Table of maximum atomic spin moment and formation energy for crystals of space group Fm-3m

This table summarises the maximum atomic spin moment and formation energy of 12 crystals of space group Fm-3m. Each value comes from a PBEsol calculation run in VASP.

```
crystal    max. spin moment of an atom (μB)  formation energy (eV/atom)
TiVF6                                  2.20                      -3.152
Sr2CoWO6                               2.59                      -2.406
Ba2SrIrO6                              0.00                      -2.130
Sr2CrPbO6                              1.88                      -2.060
Sr2FeCoO6                              2.62                      -1.976
Ca2FeTeO6                              3.60                      -1.911
Li6CoCl8                               2.47                      -1.605
Mn6GaInC2                              1.40                      -0.106
NbFe3                                  2.50                      -0.080
MgMn6InC2                              1.62                      -0.023
CoNi6Pt                                1.85                      -0.013
FeNi3                                  2.77                       0.036
```

The largest maximum atomic spin moment in the table belongs to Ca2FeTeO6, at 3.60 μB, and the smallest to Ba2SrIrO6, at 0.00 μB. The formation energy does not appear to follow the maximum atomic spin moment in any consistent way here. Sr2CrPbO6 and CoNi6Pt have almost the same maximum atomic spin moment (1.88 μB and 1.85 μB) but clearly different values of formation energy (-2.060 eV/atom and -0.013 eV/atom).